Table of elastic constant C44, volume per atom, minimum optical phonon frequency and maximum zone-centre phonon frequency without LO shift for crystals of two elements

The following table covers 12 crystals of two elements. Their elastic constant C44, volume per atom, minimum optical phonon frequency and maximum zone-centre phonon frequency without LO shift are not measured values but results of PET-OMat-S calculations that I carried out with UPET 0.3.1.

```
crystal  structure  C44 (GPa)  volume per atom (Å³)  min. optical phonon at Γ (cm⁻¹)  max. phonon at Γ, no LO shift (cm⁻¹)
RuGe2     fluorite         22                  17.5                           152.00                                 171.9
CoPt        P4/mmm        118                  13.4                           150.99                                 205.8
NiW           R-3m         67                  13.8                           103.78                                 214.6
TaMo2    CdI2 type         99                  16.5                           159.04                                 217.3
MnRu3       P4/mmm        173                  13.2                           118.25                                 238.2
Pd4C         Pm-3m         29                  14.0                          −117.84                                 264.6
Ni7W         Fm-3m        131                  11.4                            92.77                                 274.3
Co7Ir3        P3m1         91                  12.3                            38.50                                 279.1
TiAl        P4/mmm        115                  16.2                           266.39                                 289.7
Mn3Co5       Im-3m        108                  11.6                           158.32                                 299.6
LiCl      wurtzite          9                  20.9                            75.45                                 368.5
LiTa3        Pm-3n         24                  17.2                            65.46                                 445.5
```

- Where one crystal has a larger volume per atom than another, its elastic constant C44 is in most cases lower.
- The tendency does not hold for TiAl and Co7Ir3. The volume per atom is 16.2 Å³ for TiAl and 12.3 Å³ for Co7Ir3, so it is larger for TiAl, whereas the elastic constant C44 of TiAl (115 GPa) is higher than that of Co7Ir3 (91 GPa).
- The elastic constant C44 is highest for MnRu3 and lowest for LiCl, with values of 173 GPa and 9 GPa.

Where the table gives a phonon frequency with a minus sign, the frequency is in fact imaginary. Such a mode means that the crystal is not stable in the form I computed.